The table lists 11 crystals of three elements with their minimum direct gap, shear modulus, mean nearest-neighbour distance and density. I calculated all values with PBEsol in VASP.

\begin{tabular}{lrrrrr}
\hline
crystal & structure & minimum direct gap (eV) & shear modulus (GPa) & mean nearest-neighbour distance (Å) & density (g/cm³) \\
\hline
TaNb3N4 & C2 & 0.7 & 255.03 & 2.210 & 10.054 \\
Sc2AlN3 & C2/c & 1.5 & 161.11 & 2.125 & 4.257 \\
SiCN2 & Pmn2\_1 & 2.3 & 140.39 & 1.533 & 3.162 \\
ZrHfO4 & I-4m2 & 4.3 & 43.69 & 2.057 & 6.602 \\
ScPdP & half-Heusler & 1.1 & 43.57 & 2.567 & 5.816 \\
Zn3BeS4 & P-43m & 2.8 & 40.47 & 2.199 & 3.873 \\
Al3InP4 & Pm & 1.7 & 40.44 & 2.382 & 3.075 \\
In5As2P3 & I-4m2 & 0.1 & 29.82 & 2.571 & 5.118 \\
SrCa2Te3 & P-3m1 & 2.4 & 23.93 & 3.183 & 4.639 \\
Mg3TeSe2 & I-4m2 & 2.0 & 13.57 & 2.617 & 3.493 \\
Li2HgI4 & P-42m & 1.5 & 5.19 & 2.748 & 4.860 \\
\hline
\end{tabular}

Where the shear modulus is higher, the mean nearest-neighbour distance is usually smaller. Compare TaNb3N4 with ZrHfO4: TaNb3N4 has the higher shear modulus (255.03 GPa versus 43.69 GPa), but a mean nearest-neighbour distance (2.210 Å) that is larger than that of ZrHfO4 (2.057 Å). The crystals that contain nitrogen, 3 in number, average 185.51 GPa in shear modulus, while the rest average 30.09 GPa.